This table holds the maximum shift of a host atom and outward shift of the neighbours of 15 point defects in crystals that contain gallium. The numbers come from PET-OMAD-S calculations run in UPET.

| crystal | crystal structure | defect | max. shift of a host atom (Å) | mean outward shift of neighbours (Å) |
|---|---|---|---|---|
| Al4Ga3P7 | R3m | Ga-on-Al antisite (site 2 of 4), cell of 42 atoms | 0.01 | −0.007 |
| Sc4GaPt3 | R-3m | Pt vacancy (8-fold site), cell of 31 atoms | 0.06 | −0.026 |
| AlGaAsN | P3m1 | Ga-on-Al antisite (next to 4 N), cell of 32 atoms | 0.08 | 0.068 |
| HfTiGa4 | I-4m2 | Hf-on-Ga antisite (next to 6 Ga, 2 Hf and 4 Ti), cell of 24 atoms | 0.08 | 0.026 |
| Ga2SbAs | R3m | As-on-Sb antisite (site 1 of 2), cell of 32 atoms | 0.12 | −0.116 |
| GaP | rock salt | Ga vacancy, cell of 31 atoms | 0.12 | 0.123 |
| AlGaIn4As6 | Cm | Al-on-In antisite (site 3 of 4), cell of 24 atoms | 0.14 | −0.122 |
| AlGaIn4N6 | P3m1 | N vacancy (site 2 of 6), cell of 35 atoms | 0.14 | −0.103 |
| GaIn7Sb7As | Cm | Ga-on-In antisite (site 3 of 7), cell of 32 atoms | 0.16 | −0.120 |
| Ta4GaSe8 | F-43m | Ga-on-Se antisite (3-fold site), cell of 26 atoms | 0.18 | −0.115 |
| Y6ScGaN8 | C2/m | Sc-on-Y antisite (site 1 of 3), cell of 32 atoms | 0.26 | −0.078 |
| Ga3InAs4 | Amm2 | Ga vacancy (site 2 of 2), cell of 31 atoms | 0.30 | −0.250 |
| Ga4B2SbP5 | P3m1 | Ga vacancy (site 1 of 4), cell of 35 atoms | 0.37 | −0.356 |
| AlGaBi2 | P-4m2 | Al vacancy, cell of 31 atoms | 0.45 | −0.449 |
| Ga2BiSb | R3m | Ga vacancy (next to 1 Bi and 3 Sb), cell of 27 atoms | 0.51 | −0.378 |

The Ga vacancy in GaP has the largest outward shift of the neighbours in the table, with 0.123 Å. The Al vacancy in AlGaBi2 has the smallest outward shift of the neighbours, with −0.449 Å. Crystals with a larger maximum shift of a host atom tend to have a smaller outward shift of the neighbours. The trend is not strict. For the Ga vacancy in GaP the maximum shift of a host atom is 0.12 Å, for the Pt vacancy in Sc4GaPt3 it is 0.06 Å. So the Ga vacancy in GaP has the larger maximum shift of a host atom. But the outward shift of the neighbours of the Ga vacancy in GaP (0.123 Å) is larger than that of the Pt vacancy in Sc4GaPt3 (−0.026 Å).